### Summary of volume per atom, effective electron mass and formation energy for crystals that contain sodium

The table below lists the volume per atom, effective electron mass and formation energy of 7 crystals that contain sodium, calculated at the optB88-vdW level with CP2K.

| crystal | structure | volume per atom (Å³) | electron mass (mₑ) | formation energy (eV/atom) |
|---|---|---|---|---|
| Cs2NaSbCl6 | Fm-3m | 31.3 | 0.584 | -1.821 |
| Na2Cd3Te4 | P-43m | 35.6 | 0.090 | -0.571 |
| NaLiTaNbS6 | R3 | 20.8 | 0.598 | -1.160 |
| Na2Cd3Se4 | P-43m | 29.2 | 0.104 | -0.735 |
| Na2GaInS4 | I-4 | 25.1 | 0.274 | -1.064 |
| CsKNaYCl6 | F-43m | 30.1 | 0.442 | -2.412 |
| CsNaYTlCl6 | F-43m | 30.0 | 0.622 | -2.212 |

Crystals whose effective electron mass is larger mostly show a lower formation energy. Compare NaLiTaNbS6 with CsKNaYCl6: effective electron mass 0.598 mₑ against 0.442 mₑ, formation energy -1.160 eV/atom against -2.412 eV/atom. Here the larger effective electron mass comes with a higher formation energy, contrary to the tendency. For effective electron mass, the extremes are CsNaYTlCl6 at 0.622 mₑ and Na2Cd3Te4 at 0.090 mₑ, the former being the largest and the latter the smallest in the table. The 3 crystals that contain chlorine have a mean effective electron mass of 0.549 mₑ, against 0.267 mₑ for the remainder.

It should be borne in mind that some of these crystals exist only on paper, and the calculations do not establish whether all of them can be made.